## A table of elastic constant C12, elastic constant C11 and volume per atom for crystals with the fluorite structure that contain hydrogen

I calculated the elastic constant C12, elastic constant C11 and volume per atom of 7 crystals with the fluorite structure that contain hydrogen with PBEsol, using Quantum ESPRESSO, and the values are collected below.

```
crystal,C12 (GPa),C11 (GPa),volume per atom (Å³)
TiH2,164.80,127.59,6.98
NbH2,145.07,287.98,7.67
VH2,129.98,311.66,6.02
LaH2,54.18,92.07,14.57
CaH2,22.30,94.78,12.86
SrH2,20.86,72.05,16.21
BaH2,20.56,50.84,20.36
```

Crystals with a larger volume per atom mostly have a lower elastic constant C11. This does not hold for NbH2 and TiH2. With 7.67 Å³ against 6.98 Å³, NbH2 has the larger volume per atom, yet its elastic constant C11 is higher: 287.98 GPa against 127.59 GPa.